### Values of density and minimum direct gap for a set of crystals that contain sulfur

The table lists density and minimum direct gap for 8 crystals that contain sulfur. I calculated every value with PW91, running VASP 6.6.1.

```json
[
  {"crystal": "SrAl2B2S7", "structure": "R32", "density (g/cm³)": 2.0, "minimum direct gap (eV)": 2.5},
  {"crystal": "MgCdSeS", "structure": "R3m", "density (g/cm³)": 3.9, "minimum direct gap (eV)": 1.6},
  {"crystal": "Cs2Al2SO3", "structure": "R-3m", "density (g/cm³)": 4.0, "minimum direct gap (eV)": 3.6},
  {"crystal": "BaS", "structure": "rock salt", "density (g/cm³)": 4.2, "minimum direct gap (eV)": 2.3},
  {"crystal": "Mg2Zn4Se5S", "structure": "P3m1", "density (g/cm³)": 4.2, "minimum direct gap (eV)": 1.5},
  {"crystal": "AgGaS2", "structure": "I-42d", "density (g/cm³)": 4.5, "minimum direct gap (eV)": 0.9},
  {"crystal": "Zn6Te2Se3S", "structure": "P3m1", "density (g/cm³)": 5.1, "minimum direct gap (eV)": 0.3},
  {"crystal": "HfS2", "structure": "P4_2/nmc", "density (g/cm³)": 6.6, "minimum direct gap (eV)": 0.8}
]
```

There is a tendency for a higher density to come with a smaller minimum direct gap. Against this, Cs2Al2SO3 has a higher density than SrAl2B2S7 (4.0 g/cm³ against 2.0 g/cm³), while its minimum direct gap is larger: 3.6 eV against 2.5 eV.